**Computed mean nearest-neighbour distance, density of states near the Fermi level and formation energy for crystals of space group Pmm2**

For 15 crystals of space group Pmm2, the table gives the mean nearest-neighbour distance, density of states near the Fermi level and formation energy as calculated with r2SCAN in the unnamed plane-wave code. Unlike the other columns, the mean atomic mass is fixed by the formula alone.

```
crystal,mean nearest-neighbour distance (Å),mean atomic mass (u),DOS within 0.2 eV of the Fermi level (states/eV per atom),formation energy (eV/atom)
Zn3Ga2Ag3,2.73,82.40,0.2,0.0207
CdAg5Ge2,2.86,99.63,0.2,0.1226
Zn3Ag3Sn2,2.79,94.65,0.3,0.1152
Ta2WMoN4,2.20,87.21,0.4,-0.8017
TaWSiC,2.31,101.22,0.4,-0.0398
ZrTiTa2Si4,2.60,76.67,0.4,-0.3767
In3Ni2Cu2Sn,2.58,88.46,0.5,-0.0059
TaWMo2N4,2.17,76.59,0.5,-0.5892
HfTi2MoN4,2.15,53.28,0.5,-1.4792
Ti2NbWSi4,2.61,60.60,0.5,-0.3053
Ni3Cu3Sn2,2.57,75.52,0.5,-0.0420
TaWMo2As4,2.56,107.05,0.5,-0.2569
WMoN2,2.17,76.95,0.5,-0.2987
NbV2WSi4,2.52,61.37,0.5,-0.2106
CuIrWMo,2.69,133.89,0.6,-0.0177
```

Where the mean nearest-neighbour distance is larger, the formation energy is mostly higher too. The tendency does not hold for ZrTiTa2Si4 and TaWSiC: the mean nearest-neighbour distance of ZrTiTa2Si4 is larger (2.60 Å against 2.31 Å), but its formation energy, -0.3767 eV/atom, is lower than that of TaWSiC, -0.0398 eV/atom. In the table, the highest formation energy belongs to CdAg5Ge2 (0.1226 eV/atom) and the lowest formation energy to HfTi2MoN4 (-1.4792 eV/atom).